For 10 point defects in crystals that contain cadmium we calculated the gap between filled and empty levels and outward shift of the neighbours with r2SCAN in VASP, and the table collects those values.

```
crystal,crystal structure,defect,gap between filled and empty levels (eV),mean outward shift of neighbours (Å)
Cd2SiGeAs4,I-4,"Ge vacancy, cell of 31 atoms",0.00,-0.6
ZnCd2Hg3Te6,P3m1,"Hg vacancy (site 3 of 3), cell of 35 atoms",0.00,-0.3
CdTe,zinc blende,"Cd vacancy, cell of 31 atoms",0.00,-0.2
CdCu2SnTe4,I-42m,"Cu vacancy, cell of 31 atoms",0.00,-0.1
NaCdP,P6_3mc,"Na vacancy, cell of 23 atoms",0.00,0.0
HgCdTe2,P3m1,"Hg-on-Cd antisite, cell of 36 atoms",0.12,0.0
MgZnCdO3,P2_1/m,"Zn-on-Mg antisite, cell of 24 atoms",1.32,0.0
MgCd2S3,P3m1,"Cd vacancy (site 1 of 2), cell of 23 atoms",0.02,0.1
CdSi2SnO6,C2/c,"Si-on-Cd antisite, cell of 40 atoms",2.39,0.1
ZnCd3SeS3,R3m,"Cd-on-Zn antisite, cell of 32 atoms",1.52,0.2
```

Now compare outward shift of the neighbours with gap between filled and empty levels: crystals with a larger outward shift of the neighbours mostly have a larger gap between filled and empty levels too. If you compare the Cd vacancy in MgCd2S3 with the Zn-on-Mg antisite in MgZnCdO3, it goes against the trend. The Cd vacancy in MgCd2S3 has the larger outward shift of the neighbours (0.1 Å against 0.0 Å), and still its gap between filled and empty levels (0.02 eV) is smaller than that of the Zn-on-Mg antisite in MgZnCdO3 (1.32 eV). For the gap between filled and empty levels, the 4 crystals that contain tellurium give a mean of 0.03 eV, and all the others a mean of 0.88 eV.